This table lists lattice parameter c, volume per atom and band gap for 7 crystals of space group Pbcn, all calculated with PBE in SIESTA.

```
crystal,c (Å),volume per atom (Å³),band gap (eV)
W2C,5.23,12.656,0.0
ZrO2,5.25,12.649,4.2
Mo2C,5.23,12.556,0.0
HfO2,5.25,12.468,4.6
NbO2,5.15,11.981,0.0
NbVO4,4.89,10.926,0.0
TiO2,4.94,10.509,2.6
```

The range of volume per atom runs from 10.509 Å³ for TiO2 up to 12.656 Å³ for W2C. There's a general trend here: the larger the lattice parameter c, the larger the volume per atom, more or less. One exception is HfO2 against W2C: HfO2 has the larger lattice parameter c (5.25 Å versus 5.23 Å), but its volume per atom is smaller, 12.468 Å³ versus 12.656 Å³. As a rule, PBE gives slightly larger volumes than measured, and therefore slightly lower densities.